The table lists degree of spin polarisation near the Fermi level, density, volume per atom and maximum atomic spin moment for 9 crystals of three elements, calculated with PBEsol in VASP 6.6.1.

```json
[
  {"crystal": "V3Mn3Sn2 (Amm2)", "degree of spin polarisation (%)": 23.21, "density (g/cm³)": 8.14, "volume per atom (Å³)": 14.16, "max. spin moment of an atom (μB)": 1.447},
  {"crystal": "FeCo2Ni (I4/mmm)", "degree of spin polarisation (%)": 63.87, "density (g/cm³)": 9.12, "volume per atom (Å³)": 10.58, "max. spin moment of an atom (μB)": 2.507},
  {"crystal": "Fe3CoAu2 (P3m1)", "degree of spin polarisation (%)": 71.18, "density (g/cm³)": 12.73, "volume per atom (Å³)": 13.49, "max. spin moment of an atom (μB)": 2.682},
  {"crystal": "Ta2CrC3 (P-3m1)", "degree of spin polarisation (%)": 21.84, "density (g/cm³)": 12.24, "volume per atom (Å³)": 10.18, "max. spin moment of an atom (μB)": 1.737},
  {"crystal": "Fe2Ni3Pt3 (P-4m2)", "degree of spin polarisation (%)": 56.93, "density (g/cm³)": 14.41, "volume per atom (Å³)": 12.58, "max. spin moment of an atom (μB)": 3.022},
  {"crystal": "Co3Au3Sn2 (Pmm2)", "degree of spin polarisation (%)": 61.94, "density (g/cm³)": 13.30, "volume per atom (Å³)": 15.69, "max. spin moment of an atom (μB)": 1.428},
  {"crystal": "MoTeO4 (Cmmm)", "degree of spin polarisation (%)": 88.33, "density (g/cm³)": 6.27, "volume per atom (Å³)": 12.68, "max. spin moment of an atom (μB)": 1.646},
  {"crystal": "CrNiSb (P-62m)", "degree of spin polarisation (%)": 11.05, "density (g/cm³)": 8.31, "volume per atom (Å³)": 15.49, "max. spin moment of an atom (μB)": 3.077},
  {"crystal": "TiCo2Ag (Pmm2)", "degree of spin polarisation (%)": 22.99, "density (g/cm³)": 8.65, "volume per atom (Å³)": 13.13, "max. spin moment of an atom (μB)": 0.968}
]
```

The maximum atomic spin moment of CrNiSb, 3.077 μB, is the largest in the table. That of TiCo2Ag, 0.968 μB, is the smallest. Maximum atomic spin moment and density are not clearly related here. Similar maximum atomic spin moment, different density: V3Mn3Sn2 at 1.447 μB and 8.14 g/cm³, Co3Au3Sn2 at 1.428 μB and 13.30 g/cm³. Crystals that contain nickel (3 of them) average 2.869 μB in maximum atomic spin moment. The others average 1.651 μB.